For 12 single layers, the band gap, electron affinity and ionisation energy were calculated in Quantum ESPRESSO with PBEsol, and the table collects the results.

| crystal | band gap (eV) | electron affinity (eV) | ionisation energy (eV) |
|---|---|---|---|
| SnSeO4 | 3.365 | 4.53 | 7.89 |
| ZnCl2 | 4.633 | 3.10 | 7.73 |
| CaMg2I6 | 3.600 | 2.83 | 6.43 |
| HgPSe2S | 1.404 | 4.40 | 5.80 |
| SnSiO3 | 3.728 | 1.91 | 5.64 |
| BiPS3 | 0.691 | 4.90 | 5.59 |
| Bi3SbTe6 | 0.836 | 4.43 | 5.27 |
| BiSb3Te2Se2S2 | 0.593 | 4.60 | 5.20 |
| Bi4Sb2Te9 | 0.764 | 4.42 | 5.19 |
| PdPtTe2S2 | 1.091 | 3.89 | 4.98 |
| PtSnTeSeS2 | 0.308 | 4.64 | 4.95 |
| Tl2Se | 1.069 | 3.28 | 4.35 |

The lowest ionisation energy in the table belonged to Tl2Se (4.35 eV), the highest to SnSeO4 (7.89 eV). On the whole, the ionisation energy rose with the band gap, though not in every case. PdPtTe2S2 and BiPS3 went against this. PdPtTe2S2 had the larger band gap, 1.091 eV against 0.691 eV, but its ionisation energy, 4.98 eV, was lower than the 5.59 eV of BiPS3. A further exception appeared when Tl2Se was compared with BiSb3Te2Se2S2. Despite the larger band gap of Tl2Se (1.069 eV, against 0.593 eV for BiSb3Te2Se2S2), the ionisation energy of Tl2Se came out lower: 4.35 eV for Tl2Se and 5.20 eV for BiSb3Te2Se2S2.